Below are the gap between filled and empty levels and maximum shift of a host atom of 13 point defects in crystals that contain selenium. All values were calculated with PBE, using VASP.

| crystal | crystal structure | defect | gap between filled and empty levels (eV) | max. shift of a host atom (Å) |
|---|---|---|---|---|
| KPt2Se3 | R-3m | Se vacancy, cell of 23 atoms | 0.03 | 0.466 |
| ScBi2SbTe4Se2 | – | Sb-on-Bi antisite (6-fold site), sheet, cell of 20 atoms | 0.87 | 0.102 |
| RbLuSe2 | R-3m | Se vacancy, cell of 27 atoms | 0.29 | 0.060 |
| Se | P3_121 | Se vacancy, −0.8% biaxial strain in the (0001) plane, cell of 26 atoms | 0.00 | 0.120 |
| PtSe2 | – | Se vacancy, sheet, cell of 35 atoms | 0.63 | 0.068 |
| CdHgTeSe | R3m | Hg-on-Se antisite, cell of 28 atoms | 0.00 | 0.643 |
| MgPb2Se2S | P-3m1 | H interstitial, cell of 25 atoms | 0.00 | 0.261 |
| HgAl2Se4 | spinel | Cu interstitial, cell of 29 atoms | 0.00 | 0.239 |
| Mg3Cd3Te2SeS3 | P31m | Se-on-Te antisite, cell of 36 atoms | 1.05 | 0.154 |
| TiSn3Se2S6 | Cm | S-on-Sn antisite (next to 5 S and 1 Se), cell of 24 atoms | 0.31 | 0.291 |
| Cd5Se2S3 | R3m | Se vacancy (site 2 of 2), cell of 29 atoms | 0.92 | 0.554 |
| GeSb2Te2Se2 | – | Te vacancy (3-fold site), sheet, cell of 27 atoms | 0.48 | 0.327 |
| MgH2SeO5 | C2/c | Se-on-Mg antisite, cell of 36 atoms | 1.62 | 0.865 |

Highest value of maximum shift of a host atom: the Se-on-Mg antisite in MgH2SeO5, 0.865 Å. Lowest value: the Se vacancy in RbLuSe2, 0.060 Å. The maximum shift of a host atom does not follow the gap between filled and empty levels in any evident way in this table.